## Results for crystals of space group Imm2 that contain phosphorus: band gap and formation energy

We computed the band gap and formation energy of 11 crystals of space group Imm2 that contain phosphorus at the r2SCAN level in VASP 6.6.1, and the table gathers the values. The mean atomic mass needs no calculation beyond the formula of each crystal.

```
crystal	band gap (eV)	formation energy (eV/atom)	mean atomic mass (u)
TiMoP2	0.00	-0.9760	51.44
Al3Ga2AsP4	1.83	-0.6279	41.92
AlGa4P5	1.87	-0.5649	46.07
Ga2BP3	1.05	-0.3741	40.53
Ga5AsP3N	0.86	-0.3916	53.05
In5Sb2P3	0.00	-0.2843	91.05
Al2BP3	1.20	-0.4889	26.28
GaSb2AsP2	0.00	0.1903	75.02
In2BP3	0.52	-0.1735	55.56
Ga3In2Sb3P2	0.55	-0.2843	86.60
Ta2AsP	0.00	-0.8119	116.95
```

Broadly, where the mean atomic mass is higher, the band gap is smaller. Compare Ga3In2Sb3P2 and TiMoP2. Ga3In2Sb3P2 has the higher mean atomic mass, 86.60 u against 51.44 u, yet the band gap of Ga3In2Sb3P2, at 0.55 eV, is larger than the 0.00 eV of TiMoP2. Averaged over the 3 crystals that contain aluminium, the band gap is 1.63 eV. For the remaining crystals it is 0.37 eV.